Computed change in volume per atom, substitution energy and distance to the site's neighbours of hafnium-doped crystals that contain molybdenum

PET-MAD-S 1.6 calculations in UPET gave the change in volume per atom, substitution energy and distance to the site's neighbours listed here for 10 hafnium-doped crystals that contain molybdenum.

```
crystal	crystal structure	defect	change in volume (%)	substitution energy (eV)	mean distance to neighbours (Å)
TaWMoN3	P3m1	Hf-doped, cell of 24 atoms	1.22	-3.789	2.2340
NbMoN2	P6_3/mmc	Hf-doped, cell of 32 atoms	0.57	-0.870	2.2968
MoP	WC type	Hf-doped, cell of 36 atoms	0.99	-0.855	2.5112
WMo7	Im-3m	Hf-doped, cell of 32 atoms	0.42	-0.602	2.7905
WMo2	CdI2 type	Hf-doped, cell of 27 atoms	0.61	-0.423	2.7954
TiTaMo2	Heusler	Hf-doped, cell of 32 atoms	0.79	0.193	2.8164
TiTa4Mo5	P4/mmm	Hf-doped, cell of 40 atoms	0.67	0.165	2.8185
Ta2NbWMo2	Cmm2	Hf-doped, cell of 24 atoms	0.60	0.183	2.8250
TaMo	CsCl type	Hf-doped, cell of 32 atoms	0.54	0.333	2.8312
ZrMo2	cubic Laves	Hf-doped, cell of 24 atoms	-0.62	-0.054	3.1773
```

In substitution energy, the table spanned -3.789 eV (Hf-doped TaWMoN3) to 0.333 eV (Hf-doped TaMo). On the whole, a higher substitution energy went with a larger distance to the site's neighbours in this table. Against this tendency, Hf-doped TiTaMo2 had a higher substitution energy than Hf-doped ZrMo2 (0.193 eV and -0.054 eV) but a smaller distance to the site's neighbours (2.8164 Å and 3.1773 Å). The defects are neutral, and their energies are for atoms exchanged with the pure elements.